# Band gaps of crystals that contain gallium

For 18 crystals that contain gallium, the band gaps were calculated with r2SCAN0, using VASP, and the results are collected in the following table. The structures used here are those obtained from a previous relaxation with PBEsol. Of the quantities listed, only the mean atomic mass is independent of the calculations, since it is fixed by the formula.

\begin{tabular}{lrrr}
\hline
crystal & structure & band gap (eV) & mean atomic mass (u) \\
\hline
ScAl6GaN8 & P1 & 6.125 & 24.29 \\
Sc4Al3GaO12 & R3 & 7.499 & 26.12 \\
LiGaO2 & Pna2\_1 & 6.138 & 27.17 \\
Sc2AlGaO6 & P-6m2 & 6.195 & 28.26 \\
Sc6Al4GaInN12 & P-1 & 3.399 & 30.43 \\
Sc3GaN4 & Cmmm & 2.586 & 32.58 \\
YSc4GaN6 & P4mm & 1.982 & 35.21 \\
ScGa2InO6 & R3 & 5.716 & 39.52 \\
YScGaN3 & Imm2 & 3.072 & 40.93 \\
GaCuO2 & P6\_3/mmc & 3.440 & 41.32 \\
Y2ScGaN4 & P4mm & 2.411 & 43.56 \\
GaIn3O6 & R-3 & 4.086 & 51.02 \\
GaIn3N4 & P-43m & 1.927 & 58.78 \\
GaAlAs2 & Pmn2\_1 & 2.755 & 61.64 \\
GaAlAs2 & P-4m2 & 2.707 & 61.64 \\
Sc2AlGaSe6 & R3 & 2.656 & 66.04 \\
Ga3SbAsP & P3m1 & 1.303 & 72.80 \\
Ga2InAs3 & P3m1 & 1.586 & 79.84 \\
\hline
\end{tabular}

Sc4Al3GaO12 stands at the upper end of the range, with a band gap of 7.499 eV, and Ga3SbAsP at the lower end, with 1.303 eV. The table shows a broad inverse tendency: where the band gap is larger, the mean atomic mass is usually lower.

GaIn3O6 departs from this tendency. Its band gap is larger than that of Sc3GaN4 (4.086 eV against 2.586 eV), yet its mean atomic mass is higher (51.02 u against 32.58 u). The mean band gap is 5.512 eV among the 6 crystals that contain oxygen and 2.709 eV among those that do not.